The table below lists 6 crystals of two elements together with their effective electron mass, band gap and formation energy, all of which were calculated with optB88-vdW in CP2K.

```
crystal,structure,electron mass (mₑ),band gap (eV),formation energy (eV/atom)
GeS,Pnma,0.320,1.34,-0.488
CaC2,I4/mmm,0.448,1.49,-0.253
HfSe2,CdI2 type,0.458,0.59,-1.433
WSe2,P6_3/mmc,0.544,1.02,-0.536
AsCl5,P2_1/c,1.227,0.96,-0.574
HfCl4,P2/c,2.357,3.85,-2.114
```

Crystals with a higher formation energy tend to have a smaller effective electron mass, although this is a tendency rather than a strict rule. Compare CaC2 with GeS: CaC2 has the higher formation energy, -0.253 eV/atom against -0.488 eV/atom, while its effective electron mass of 0.448 mₑ is larger than the 0.320 mₑ of GeS. The two ends of the table in effective electron mass are HfCl4, with 2.357 mₑ, and GeS, with 0.320 mₑ, the former having the largest effective electron mass and the latter the smallest effective electron mass.